Below are the minimum direct gap, mean nearest-neighbour distance and density of 8 crystals of space group R3m. The values come from optB88-vdW calculations done in CP2K 2026.2, not from measurement. No calculation was needed for the mean atomic mass, which is given by the formula.

| crystal | minimum direct gap (eV) | mean nearest-neighbour distance (Å) | mean atomic mass (u) | density (g/cm³) |
|---|---|---|---|---|
| Al2O3 | 4.267 | 1.878 | 20 | 3.7 |
| Ga2O3 | 1.625 | 1.971 | 37 | 5.8 |
| BaTiO3 | 2.812 | 2.068 | 47 | 5.8 |
| GaInCdO4 | 0.526 | 2.070 | 52 | 6.4 |
| In2O3 | 0.679 | 2.156 | 56 | 6.6 |
| Al6GaSbAs6 | 0.234 | 2.495 | 57 | 3.9 |
| WSe2 | 1.525 | 2.557 | 114 | 8.9 |
| GeSnSb2Te5 | 0.310 | 3.028 | 119 | 5.8 |

Of all entries, Al2O3 has the largest minimum direct gap (4.267 eV), while Al6GaSbAs6 has the smallest (0.234 eV). As a rule, the mean nearest-neighbour distance tends to be smaller where the minimum direct gap is larger.

Compare WSe2 and GaInCdO4: WSe2 has a larger minimum direct gap, 1.525 eV against 0.526 eV, and still its mean nearest-neighbour distance of 2.557 Å is larger than the 2.070 Å of GaInCdO4. Down one group (Al2O3 4.267 eV, Ga2O3 1.625 eV, In2O3 0.679 eV), the minimum direct gap decreases without exception.